## Table of density of states near the Fermi level and work function for films that contain titanium

The density of states near the Fermi level and work function in the following table are calculated values. They were obtained with LDA in VASP for 14 films that contain titanium. For the structure relaxation, PBEsol was used, which is not the method behind the values shown here.

| crystal | crystal structure | film | DOS within 0.2 eV of the Fermi level (states/eV per atom) | work function (eV) |
|---|---|---|---|---|
| Ti3Ag(0001) | P6_3/mmc | 7.2 Å | 1.87 | 4.52 |
| Ti2C(11-20) | R-3m | 4.6 Å | 1.24 | 3.52 |
| Ti2SiGe(11-20) | P-6m2 | 7.0 Å | 1.11 | 3.70 |
| Ti2N(001) | rutile | 6.0 Å | 1.10 | 3.39 |
| TiW2(001) | Fmmm | 13.3 Å | 1.02 | 5.27 |
| TiS(11-20) | WC type | 9.7 Å | 0.95 | 3.91 |
| HfTiC(11-20) | R3m | 7.9 Å | 0.92 | 3.37 |
| TiSnSe(11-20) | P3m1 | 8.4 Å | 0.87 | 4.67 |
| TiSiGe(001) | C2/c | 8.6 Å | 0.82 | 4.09 |
| TiNiSi2(100) | Pmmn | 5.8 Å | 0.56 | 4.78 |
| Ti3Si2C(100) | – | 10 Å, C at the surface | 0.53 | 3.28 |
| ZrTiSi3Ge(100) | C2 | 8.7 Å | 0.48 | 4.25 |
| Ti2CN(100) | Pmmn | 9.0 Å | 0.43 | 4.00 |
| HfTi2Nb3C6(100) | C2/m | 19.9 Å | 0.27 | 4.24 |

Of all crystals in the table, Ti3Ag(0001) has the highest density of states near the Fermi level (1.87 states/eV per atom), and HfTi2Nb3C6(100) has the lowest density of states near the Fermi level (0.27 states/eV per atom). For these crystals, knowing the density of states near the Fermi level tells you little about the work function.